Calculated electron affinity and surface energy for films with (10-10) faces

This log entry collects the electron affinity and surface energy of 12 films with (10-10) faces, calculated at the r2SCAN level in the unnamed code.

| crystal | crystal structure | film | electron affinity (eV) | surface energy (J/m²) |
|---|---|---|---|---|
| CsCaBr3(10-10) | P6_3/mmc | 20.0 Å | 1.501 | 0.1 |
| CdSe(10-10) | wurtzite | 3.8 Å | 3.697 | 0.3 |
| Zn2CdSe3(10-10) | P6_3mc | 7.1 Å | 3.889 | 0.3 |
| Li2HCl(10-10) | R-3m | 4.8 Å | 1.765 | 0.4 |
| MgZnSe2(10-10) | R-3m | 6.6 Å | 4.431 | 0.5 |
| AlGaInAs3(10-10) | P6_3mc | 7.1 Å | 3.866 | 0.6 |
| GaAs(10-10) | wurtzite | 17.5 Å | 3.901 | 0.6 |
| MgZn2Cd3O6(10-10) | P31m | 10.1 Å | 4.623 | 0.8 |
| MgZn3Cd2O6(10-10) | P31m | 15.3 Å | 4.449 | 0.9 |
| AlAgO2(10-10) | P6_3/mmc | 10.0 Å | 3.852 | 1.0 |
| ZnO(10-10) | wurtzite | 14.2 Å | 4.654 | 1.1 |
| GaIn5N6(10-10) | P31m | 10.4 Å | 4.715 | 1.6 |

The largest electron affinity in the table belongs to GaIn5N6(10-10) (4.715 eV), the smallest electron affinity to CsCaBr3(10-10) (1.501 eV). As a rule, though with exceptions, the electron affinity is larger in crystals whose surface energy is higher.

Not every pair follows the tendency. The surface energy of AlAgO2(10-10) is higher than that of MgZnSe2(10-10) (1.0 J/m² versus 0.5 J/m²), while its electron affinity of 3.852 eV is smaller than the 4.431 eV of MgZnSe2(10-10). Among the 5 crystals that contain zinc, the mean electron affinity comes to 4.409 eV, while the others have a mean of 3.328 eV.